# Calculated maximum gap near the Fermi level, substitution energy and change in volume per atom of germanium-doped crystals

The table covers 12 germanium-doped crystals. Their maximum gap near the Fermi level, substitution energy and change in volume per atom were obtained from calculations with PBE in VASP.

```
crystal     crystal structure                                                               defect  max. gap near the Fermi level (eV)  substitution energy (eV)  change in volume (%)
GaAlN2                   C222  Ge-doped, −0.5% biaxial strain in the (110) plane, cell of 32 atoms                               2.410                      4.20                 0.950
RuSi                    P2_13                                           Ge-doped, cell of 32 atoms                               0.236                      0.85                 0.654
Mg2ScGa3O8                 Cm                                           Ge-doped, cell of 28 atoms                               2.223                      2.02                 1.145
Mg4Si3SnN8                 C2                                           Ge-doped, cell of 32 atoms                               2.655                      2.15                 1.380
AlBAs2                    R3m                                           Ge-doped, cell of 28 atoms                               0.204                     -0.42                 4.174
AlN               zinc blende                                           Ge-doped, cell of 54 atoms                               3.226                      4.06                 0.228
Al6Sb2As3P                 Cm                                           Ge-doped, cell of 24 atoms                               0.674                      1.38                 0.032
Al4GaInN6                P3m1                                           Ge-doped, cell of 36 atoms                               0.840                      3.93                 1.200
Al2Ga2SiO8               C2/m                                           Ge-doped, cell of 26 atoms                               2.357                      2.71                 1.488
Al2AsP                    R3m                                           Ge-doped, cell of 28 atoms                               1.103                      1.97                 0.328
LiP5                   Pna2_1                                           Ge-doped, cell of 24 atoms                               0.243                      1.03                 1.120
LaYAl2O6                 Imm2                                           Ge-doped, cell of 40 atoms                               4.143                      6.58                 0.765
```

Where the maximum gap near the Fermi level is larger, the substitution energy is usually higher too. The trend does not hold for Ge-doped Mg2ScGa3O8 compared with Ge-doped Al4GaInN6. With a maximum gap near the Fermi level of 2.223 eV against 0.840 eV, Ge-doped Mg2ScGa3O8 still has the lower substitution energy, 2.02 eV against 3.93 eV. Defect energies are for neutral defects, with atoms exchanged against the pure elements.